# Refractive index and static permittivity of crystals of space group Cmcm

For 6 crystals of space group Cmcm, the refractive index and static permittivity were calculated with PBE, using Quantum ESPRESSO, and the results are collected in the following table.

```
crystal  long-wavelength refractive index  static relative permittivity
TlCl                                  2.1                          21.2
LiTaO3                                1.8                           9.1
RbSrCl3                               1.6                           7.1
CsSrCl3                               1.6                           6.7
AgBF4                                 1.4                           6.1
NaBF4                                 1.3                           4.9
```

A higher refractive index is, for the most part, accompanied by a higher static permittivity. Of the crystals listed, TlCl has the highest static permittivity, at 21.2, and NaBF4 the lowest static permittivity, at 4.9.